I used UPET with PET-OMAD-S to calculate the mean nearest-neighbour distance and surface energy of 9 films that contain scandium. The table collects the results.

| crystal | crystal structure | film | mean nearest-neighbour distance (Å) | surface energy (J/m²) |
|---|---|---|---|---|
| Sc2GeTe3Se(010) | Imm2 | 8.7 Å | 2.695 | 0.36 |
| LuScAlN3(010) | Imm2 | 9.0 Å | 2.122 | 0.95 |
| YSc2InN4(100) | I-4m2 | 6.9 Å | 2.217 | 1.05 |
| YScN2(110) | P4/mmm | 9.4 Å | 2.231 | 1.06 |
| Sc3InN4(100) | I4/mmm | 4.5 Å | 2.155 | 1.11 |
| ScAlAs2(11-20) | R-3m | 5.7 Å | 2.578 | 1.19 |
| ScZrGa2(110) | Pmmm | 9.6 Å | 2.817 | 1.38 |
| ScAlN2(11-20) | P3m1 | 8.3 Å | 1.901 | 1.52 |
| Y2ScGaN4(11-20) | R3m | 8.2 Å | 2.136 | 2.05 |

Knowing the surface energy of a crystal in this table tells little about its mean nearest-neighbour distance. The mean nearest-neighbour distance of ScZrGa2(110), 2.817 Å, is the largest in the table, and that of ScAlN2(11-20), 1.901 Å, is the smallest.